Here are 9 crystals that contain nitrogen together with their mean nearest-neighbour distance, density and formation energy. These values are calculated, not measured: the method is MACE-MPA-0, and the program is MACE. The mean atomic mass needs no calculation of the electronic structure. The formula is enough to give it.

<table>
<tr><th>crystal</th><th>structure</th><th>mean nearest-neighbour distance (Å)</th><th>mean atomic mass (u)</th><th>density (g/cm³)</th><th>formation energy (eV/atom)</th></tr>
<tr><td>Ga3BP3N</td><td>Cm</td><td>2.0091</td><td>40.86</td><td>4.166</td><td>-0.18</td></tr>
<tr><td>HfTi2Ta3N6</td><td>Pmm2</td><td>2.1648</td><td>75.09</td><td>11.800</td><td>-1.39</td></tr>
<tr><td>YGa4N5</td><td>C2/m</td><td>2.0927</td><td>43.78</td><td>6.569</td><td>-0.35</td></tr>
<tr><td>Mg2ZrGeN4</td><td>Cm</td><td>1.9304</td><td>33.56</td><td>3.581</td><td>-0.58</td></tr>
<tr><td>CrN</td><td>P6_3/mmc</td><td>2.0200</td><td>33.00</td><td>6.742</td><td>-0.47</td></tr>
<tr><td>Hf2Ti3N5</td><td>I4/mmm</td><td>2.1371</td><td>57.06</td><td>8.963</td><td>-1.78</td></tr>
<tr><td>Ta3Nb4VC6N2</td><td>Cm</td><td>2.1953</td><td>66.59</td><td>9.775</td><td>-0.39</td></tr>
<tr><td>GaAlN2</td><td>Cmmm</td><td>1.9057</td><td>31.18</td><td>4.445</td><td>-0.96</td></tr>
<tr><td>TiTaN2</td><td>Amm2</td><td>2.1795</td><td>64.21</td><td>10.309</td><td>-1.28</td></tr>
</table>

Comparing the columns, crystals with a larger mean nearest-neighbour distance mostly have a higher mean atomic mass as well. A departure from this is found for CrN and Ga3BP3N. Although the mean nearest-neighbour distance of CrN is larger (2.0200 Å versus 2.0091 Å), its mean atomic mass is lower (33.00 u versus 40.86 u). If we sort by mean nearest-neighbour distance, Ta3Nb4VC6N2 comes out on top with 2.1953 Å and GaAlN2 ends up last with 1.9057 Å.